Crystals that contain hafnium: calculated Debye temperature, elastic constant C11 and shear modulus

For 18 crystals that contain hafnium, the Debye temperature, elastic constant C11 and shear modulus given below were computed with UPET at the PET-OMAD-S level.

```
crystal	elastic Debye temperature (K)	C11 (GPa)	shear modulus (GPa)
HfV3C4 (Pm-3m)	704	571.87	167.6
Hf2Ti2C3N (R3m)	635	466.68	175.2
Zr2Hf2TiN5 (I4mm)	568	430.62	143.8
Zr2HfN3 (P-3m1)	562	428.51	142.0
ZrHf2C2N (P-3m1)	550	446.58	163.2
Mg4HfN4 (P-43m)	548	242.23	71.1
ZrHfN2 (P-6m2)	545	444.81	149.3
ZrHf2CN2 (P3m1)	532	437.85	154.4
Zr2Hf3N5 (R-3m)	528	438.86	147.6
HfTa3C4 (Pm-3m)	498	633.20	161.2
ZrHf2TaN4 (R-3m)	484	428.06	135.2
HfVWC2 (R3m)	461	422.36	123.2
ZrHfO4 (I4_1/a)	453	458.27	76.7
Hf3Sn3N8 (R-3m)	432	335.91	85.1
HfTaAlC (P-3m1)	406	276.42	101.6
HfMoN (P3m1)	390	393.19	92.0
HfNb3C4 (P-43m)	385	247.28	57.1
Hf2SiC (R-3m)	358	267.71	77.5
```

Of all entries, Hf2Ti2C3N shows the highest shear modulus, 175.2 GPa, whereas the shear modulus of HfNb3C4, 57.1 GPa, is the lowest. A higher elastic constant C11 is, for the most part, accompanied by a higher shear modulus. This tendency is not without exceptions. Although ZrHfO4 has the higher elastic constant C11 (458.27 GPa against 428.51 GPa for Zr2HfN3), its shear modulus of 76.7 GPa is lower than that of Zr2HfN3, 142.0 GPa. The elastic constant C11 of Hf2Ti2C3N (466.68 GPa) is close to that of ZrHfO4 (458.27 GPa), whereas their shear modulus values, 175.2 GPa and 76.7 GPa, are distinctly different.